**Maximum gap near the Fermi level, change in volume per atom and maximum atomic spin moment calculated for point defects in crystals that contain oxygen**

Calculated values of the maximum gap near the Fermi level, change in volume per atom and maximum atomic spin moment for 6 point defects in crystals that contain oxygen are summarized below. The calculations used PBE as implemented in the unnamed code.

```
crystal     crystal structure                      defect  max. gap near the Fermi level (eV)  change in volume (%)  max. spin moment of an atom (μB)
LaCuO2                   R-3m                    12.5% Zn                               2.017                 0.595                               0.1
TiO2                    Fd-3m                      25% Yb                               3.193                11.170                               0.9
La2Lu2Y2O9               P3m1   F-doped, cell of 45 atoms                               2.597                 0.659                               0.1
Mg2HfSiO6                  R3  Sb-doped, cell of 40 atoms                               2.180                 0.593                               0.1
GaInO3                    R-3   N-doped, cell of 40 atoms                               0.631                 0.531                               0.6
HfO2                 P4_2/mnm   N-doped, cell of 24 atoms                               2.719                 0.825                               0.6
```

Crystals with a larger maximum gap near the Fermi level tend to have a larger change in volume per atom as well, although the trend is not strict. An example that departs from the trend is Sb-doped Mg2HfSiO6. Its maximum gap near the Fermi level of 2.180 eV lies above the 2.017 eV of LaCuO2 with 12.5% Zn, yet its change in volume per atom is smaller: 0.593 % against 0.595 %. The values of the maximum gap near the Fermi level span a range between N-doped GaInO3, at 0.631 eV, and TiO2 with 25% Yb, at 3.193 eV.